Films that contain gallium: electron affinity and surface energy

For 11 films that contain gallium, the electron affinity and surface energy are given in the following table. The values were obtained from calculations with r2SCAN+D3(BJ) in the unnamed code.

```
crystal	crystal structure	film	electron affinity (eV)	surface energy (J/m²)
Sc4AlGaN6(010)	C2/m	9.2 Å	2.168	3.1
ScGaCu2O4(11-20)	P-3m1	7.7 Å	3.060	1.3
YGaIn2N4(010)	Cm	7.1 Å	3.399	1.4
Ga2O3(100)	Pbcn	7.4 Å	3.625	1.6
GaInP2(11-20)	P3m1	10.0 Å	3.812	0.8
GaInAsP(11-20)	R3m	12.4 Å	3.918	0.8
GaHgSbTe(11-20)	R3m	8.9 Å	4.045	0.4
Al2GaAsP2(010)	Imm2	7.8 Å	4.183	1.1
GaAlP2(110)	I-42d	7.7 Å	4.200	1.1
InGaZnO4(11-20)	R3m	6.6 Å	4.385	1.4
Ga2SiGeO7(010)	Cm	8.1 Å	4.829	1.7
```

The electron affinity ranges from 2.168 eV for Sc4AlGaN6(010) to 4.829 eV for Ga2SiGeO7(010). The electron affinity does not follow the surface energy in any clear way for the crystals listed here.